Minimum direct gap and ionisation energy for films that contain cadmium

The following table contains calculated minimum direct gap and ionisation energy for 10 films that contain cadmium. All calculations used PBEsol and were run in GPAW 26.7.0.

| crystal | crystal structure | film | minimum direct gap (eV) | ionisation energy (eV) |
|---|---|---|---|---|
| MgZnCdO3(11-20) | P3m1 | 9.3 Å | 0.7 | 5.14 |
| Cd2AsCl(11-20) | P3m1 | 8.8 Å | 0.7 | 5.19 |
| CdTe(110) | zinc blende | 7.0 Å | 1.5 | 5.24 |
| Cd2PI(11-20) | R3m | 8.7 Å | 1.4 | 5.35 |
| CdSe(10-10) | wurtzite | 18.7 Å | 0.9 | 5.67 |
| ZnCdSeS(11-20) | P3m1 | 8.0 Å | 1.9 | 5.89 |
| ZnCdSnO4(010) | – | 10 Å, Zn at the surface | 1.0 | 6.77 |
| CdSnO3(001) | C2/m | 14.1 Å | 1.0 | 6.98 |
| CdPbF4(001) | – | 8 Å, Cd at the surface | 4.0 | 7.24 |
| CaCdF4(100) | C2/m | 6.2 Å | 4.4 | 8.03 |

In most cases, a crystal whose ionisation energy is higher also has a minimum direct gap that is larger. A comparison of ZnCdSnO4(010) and CdTe(110) runs against this tendency. ZnCdSnO4(010) has the higher ionisation energy of the two (6.77 eV against 5.24 eV), while its minimum direct gap (1.0 eV) is smaller than that of CdTe(110) (1.5 eV). A comparison of CdSnO3(001) with ZnCdSeS(11-20) gives a further counter-example. Despite its higher ionisation energy (6.98 eV, against 5.89 eV for ZnCdSeS(11-20)), CdSnO3(001) shows a minimum direct gap of 1.0 eV, which is smaller than the value of 1.9 eV obtained for ZnCdSeS(11-20). A mean minimum direct gap of 0.9 eV is found for the 3 crystals that contain oxygen, and a mean of 2.1 eV for all others.